Mean nearest-neighbour distance, minimum direct gap and electron affinity of films that contain aluminium

Listed are 9 films that contain aluminium with their mean nearest-neighbour distance, minimum direct gap and electron affinity, all computed at the PBE level in Quantum ESPRESSO.

\begin{tabular}{lrrrrr}
\hline
crystal & crystal structure & film & mean nearest-neighbour distance (Å) & minimum direct gap (eV) & electron affinity (eV) \\
\hline
AlIn2Cu3O6(100) & C2/m & 7.1 Å & 1.8666 & 0.192 & 5.4 \\
AlGaO3(11-20) & R3c & 9.9 Å & 1.8709 & 2.175 & 4.9 \\
AlBAs2(11-20) & R3m & 9.3 Å & 2.1677 & 0.874 & 4.5 \\
InAlN2(11-20) & R3m & 6.7 Å & 1.9149 & 1.142 & 4.3 \\
Al3GaIn2N6(10-10) & P31m & 4.9 Å & 1.9006 & 0.744 & 4.2 \\
AlGa2As2P(100) & Imm2 & 8.0 Å & 2.3972 & 1.346 & 4.0 \\
AlIn4As2P3(11-20) & R3m & 8.4 Å & 2.5177 & 1.205 & 4.0 \\
GaAlN2(010) & Cm & 6.3 Å & 1.8545 & 2.207 & 3.6 \\
AlN(10-10) & wurtzite & 8.1 Å & 1.8323 & 2.587 & 3.1 \\
\hline
\end{tabular}

Where the minimum direct gap is larger, the electron affinity is mostly smaller. AlGaO3(11-20) and Al3GaIn2N6(10-10) run against the tendency. AlGaO3(11-20) has the larger minimum direct gap, 2.175 eV against 0.744 eV, yet the larger electron affinity, 4.9 eV against 4.2 eV. The minimum direct gap averages 0.821 eV among the 4 crystals that contain indium and 1.838 eV among the others. The minimum direct gap ranges from 0.192 eV for AlIn2Cu3O6(100) to 2.587 eV for AlN(10-10). AlGaO3(11-20) and GaAlN2(010) are close in minimum direct gap, at 2.175 eV and 2.207 eV, yet far apart in electron affinity, at 4.9 eV and 3.6 eV.